# Computed defect formation energy and maximum shift of a host atom across point defects in crystals that contain iridium

Here we look at 9 point defects in crystals that contain iridium. Their defect formation energy and maximum shift of a host atom were calculated in SevenNet with SevenNet-l3i5, and the table below shows the results.

| crystal | crystal structure | defect | defect formation energy (eV) | max. shift of a host atom (Å) |
|---|---|---|---|---|
| Al4CoCu2Ir | Cmm2 | Ir-on-Cu antisite, cell of 32 atoms | -0.8 | 0.07 |
| Rb2IrF6 | P-3m1 | F vacancy, cell of 26 atoms | 3.6 | 0.26 |
| IrRu | WC type | H interstitial, cell of 37 atoms | 1.1 | 0.08 |
| IrO2 | – | Ir vacancy, sheet, cell of 35 atoms | -1.1 | 0.37 |
| IrRuO4 | Cmmm | Ir vacancy, −1.5% biaxial strain in the (100) plane, cell of 23 atoms | 2.4 | 0.22 |
| Sc4Ir7Si6 | Im-3m | Ir vacancy (6-fold site), cell of 33 atoms | 2.6 | 0.07 |
| Ir | fcc | Ir interstitial, cell of 28 atoms | 8.7 | 0.35 |
| LuIr | CsCl type | Ir vacancy, cell of 31 atoms | 1.3 | 0.04 |
| Ni5Pt2IrSi8 | Pm | Pt-on-Ni antisite (site 4 of 5), cell of 32 atoms | -0.2 | 0.15 |

As for the maximum shift of a host atom, the two ends of the range are marked by the Ir vacancy in IrO2 with 0.37 Å and by the Ir vacancy in LuIr with 0.04 Å. A plot of the maximum shift of a host atom against the defect formation energy would show the points scattered without a clear trend. All defects here are neutral, and their energies refer to atoms exchanged with the pure elements.